For 6 crystals of three elements, effective electron mass and band gap were calculated with PBEsol using VASP. The results are listed below. Unlike the other columns, mean atomic mass follows from the formula alone.

```
crystal      structure  mean atomic mass (u)  electron mass (mₑ)  band gap (eV)
TiIrSb    half-Heusler                 120.6                 0.6           0.83
ZrGe5N8           R-3m                  40.5                 0.2           0.83
Al7InP8            R3m                  34.5                 0.3           0.90
SrGa2Se4          Cccm                  77.6                 0.3           1.71
La3ScO6           P3m1                  55.8                 1.4           3.37
La2TiO5           Pnma                  50.7                 2.1           3.39
```

Crystals with a larger effective electron mass mostly have a larger band gap as well. TiIrSb and Al7InP8 do not fit this pattern. Effective electron mass is larger for TiIrSb (0.6 mₑ against 0.3 mₑ), while its band gap is smaller (0.83 eV against 0.90 eV).